**Density of states near the Fermi level and Fermi velocity for a set of crystals that contain tellurium**

Below are density of states near the Fermi level and Fermi velocity for 10 crystals that contain tellurium. These are calculated values, obtained with PBEsol in GPAW. Structures were taken from an earlier relaxation with PBE. The atomic mass column is taken from the formula. It was not calculated.

| crystal | DOS within 0.2 eV of the Fermi level (states/eV per atom) | mean Fermi velocity (×10⁵ m/s) | mean atomic mass (u) |
|---|---|---|---|
| AgTe (NiAs type) | 0.62 | 6.1 | 118 |
| NiTe2 (CdI2 type) | 0.56 | 5.6 | 105 |
| Pd2TeSe (P-6m2) | 0.55 | 5.1 | 105 |
| PdTe2 (CdI2 type) | 0.50 | 6.3 | 121 |
| LuNbTe2 (P-3m1) | 0.46 | 3.1 | 131 |
| GaInTe2 (R-3m) | 0.45 | 8.5 | 110 |
| Cd2TeSe (R-3m) | 0.33 | 4.6 | 108 |
| Cd2TeS (R-3m) | 0.27 | 4.9 | 96 |
| Zn2TeSe (Amm2) | 0.26 | 4.8 | 84 |
| AlInTe2 (R-3m) | 0.19 | 6.8 | 99 |

For these crystals, the Fermi velocity and the density of states near the Fermi level appear unrelated. Of all crystals listed, GaInTe2 has the highest Fermi velocity (8.5 ×10⁵ m/s) and LuNbTe2 the lowest (3.1 ×10⁵ m/s).